# Crystals of space group C2/m that contain carbon and their minimum optical phonon frequency and transverse speed of sound

The table below lists the minimum optical phonon frequency and transverse speed of sound of 8 crystals of space group C2/m that contain carbon, as calculated with PET-OMat-S in UPET.

| crystal | min. optical phonon at Γ (cm⁻¹) | transverse speed of sound (km/s) |
|---|---|---|
| Al8Sn3C3 | -284 | 2.39 |
| Al8Ge3C3 | -233 | 3.02 |
| Al8Si3C3 | -87 | 3.60 |
| Ta5WC6 | -72 | 3.50 |
| Ta3VC4 | 50 | 3.76 |
| TaNb4C5 | 108 | 4.24 |
| ZrVC2 | 109 | 4.78 |
| Ti3V3C2N4 | 120 | 5.14 |

As the minimum optical phonon frequency increases, the transverse speed of sound mostly increases too. Not every pair follows this pattern. For Ta5WC6 the minimum optical phonon frequency is -72 cm⁻¹ and for Al8Si3C3 it is -87 cm⁻¹, so Ta5WC6 has the higher minimum optical phonon frequency, yet the transverse speed of sound of Ta5WC6, 3.50 km/s, is lower than the 3.60 km/s of Al8Si3C3.

The minimum optical phonon frequency decreases at every step of the series Al8Si3C3 -87 cm⁻¹, Al8Ge3C3 -233 cm⁻¹, Al8Sn3C3 -284 cm⁻¹, in which one element is replaced by the next one down its group. Ti3V3C2N4 shows the highest minimum optical phonon frequency in the table (120 cm⁻¹), while the lowest belongs to Al8Sn3C3 (-284 cm⁻¹).

Imaginary phonon frequencies are reported in the table as negative values. Any such value shows that the structure is not stable in this form.